I ran SevenNet-0 calculations in SevenNet for 10 scandium vacancies in crystals that contain nitrogen, and the table gives the resulting defect formation energy, outward shift of the neighbours and maximum shift of a host atom.

```
crystal	crystal structure	defect	defect formation energy (eV)	mean outward shift of neighbours (Å)	max. shift of a host atom (Å)
Sc5N4	R-3m	Sc vacancy (site 3 of 3), cell of 35 atoms	1.614	0.148	0.17
ScInCo6N2	P4/mmm	Sc vacancy, cell of 39 atoms	1.956	0.011	0.15
Sc4In3N7	R3m	Sc vacancy (site 3 of 4), cell of 41 atoms	6.144	0.170	0.18
YScInN3	Imm2	Sc vacancy, cell of 29 atoms	6.226	0.216	0.28
YSc3InN5	Cm	Sc vacancy (site 3 of 3), cell of 29 atoms	6.927	0.181	0.23
YSc2In3N6	Cm	Sc vacancy (site 1 of 2), cell of 23 atoms	6.954	0.167	0.18
Sc4InN5	R-3m	Sc vacancy (site 2 of 2), cell of 29 atoms	7.497	0.164	0.18
ScAlN2	R-3m	Sc vacancy, cell of 27 atoms	7.907	0.111	0.11
Y2ScAlN4	R3m	Sc vacancy, cell of 31 atoms	8.094	0.169	0.18
ScGaIn2N4	P3m1	Sc vacancy, cell of 31 atoms	9.066	0.226	0.32
```

As a rule, though not without exceptions, a larger maximum shift of a host atom goes together with a larger outward shift of the neighbours in this table. One departure from the trend: the Sc vacancy in ScInCo6N2 has a larger maximum shift of a host atom than the Sc vacancy in ScAlN2 (0.15 Å versus 0.11 Å), while its outward shift of the neighbours is smaller (0.011 Å versus 0.111 Å). The Sc vacancy in ScInCo6N2 shows the smallest outward shift of the neighbours (0.011 Å), and the Sc vacancy in ScGaIn2N4 the largest (0.226 Å).